Using VASP 6.6.1, we computed the minimum optical phonon frequency, maximum zone-centre phonon frequency without LO shift and formation energy of 7 crystals that contain gold at the PBE+D3(BJ) level. The results are listed in the table.

| crystal | min. optical phonon at Γ (cm⁻¹) | max. phonon at Γ, no LO shift (cm⁻¹) | formation energy (eV/atom) |
|---|---|---|---|
| Li2AuGe (F-43m) | 137.2 | 393 | -0.56 |
| Li2AuSn (F-43m) | 122.8 | 353 | -0.60 |
| AlAuTeSe (Pmm2) | -90.5 | 283 | -0.21 |
| AuBiAsCl (R3m) | -40.8 | 279 | -0.01 |
| AuBr (P4_2/ncm) | 21.2 | 240 | -0.18 |
| Au2ICl (P4mm) | -96.0 | 180 | 0.01 |
| CuAuBr2 (P-4m2) | -84.3 | 158 | -0.10 |

A higher formation energy is, for most of the crystals, accompanied by a lower maximum zone-centre phonon frequency without LO shift. This trend is not without exceptions. Li2AuGe has a higher formation energy than Li2AuSn (-0.56 eV/atom against -0.60 eV/atom), yet its maximum zone-centre phonon frequency without LO shift is higher (393 cm⁻¹ against 353 cm⁻¹). Of all entries, the formation energy is highest for Au2ICl, at 0.01 eV/atom, and lowest for Li2AuSn, at -0.60 eV/atom.

The phonon frequencies listed in the table follow the usual convention, in which an imaginary frequency is reported as a negative number. Any such value implies that the structure is unstable in this form.